## Selenium vacancies: defect formation energy and density of states near the Fermi level

Below, the table shows the defect formation energy and density of states near the Fermi level of 13 selenium vacancies, as we calculate them with r2SCAN+D3(BJ) in GPAW 26.7.0.

| crystal | crystal structure | defect | defect formation energy (eV) | DOS within 0.4 eV of the Fermi level (states/eV per atom) |
|---|---|---|---|---|
| NbSe2 | P6_3/mmc | Se vacancy, cell of 23 atoms | 2.35 | 0.507 |
| HfTiSe2S2 | P2/m | Se vacancy, cell of 23 atoms | 2.85 | 0.487 |
| NbMoSe4 | P-6m2 | Se vacancy (next to 3 Mo), cell of 23 atoms | 3.50 | 0.452 |
| ZrHfTe2Se2 | P-3m1 | Se vacancy, cell of 23 atoms | 4.20 | 0.452 |
| HfTiTe2Se2 | P3m1 | Se vacancy (next to 3 Hf), cell of 23 atoms | 4.25 | 0.395 |
| HfTeSe | P3m1 | Se vacancy, cell of 26 atoms | 4.27 | 0.385 |
| NbSnSe4 | P-3m1 | Se vacancy (next to 3 Sn), cell of 23 atoms | 1.64 | 0.368 |
| NbW3Se8 | Pmm2 | Se vacancy (site 1 of 4), cell of 23 atoms | 3.58 | 0.281 |
| Hf3Te3Se2S | P3m1 | Se vacancy (site 1 of 2), cell of 35 atoms | 4.52 | 0.278 |
| NbBSe | R-3m | Se vacancy, cell of 23 atoms | 2.58 | 0.242 |
| PtSeS | P-3m1 | Se vacancy, cell of 23 atoms | 2.04 | 0.230 |
| NbWSe4 | P-6m2 | Se vacancy (next to 3 Nb), cell of 23 atoms | 2.49 | 0.221 |
| TaMoSe2S2 | R3m | Se vacancy (next to 3 Ta), cell of 23 atoms | 2.42 | 0.189 |

For this set of crystals, knowing the density of states near the Fermi level tells us little about the defect formation energy.

Each defect is neutral, and its energy refers to exchange of atoms with the pure elements.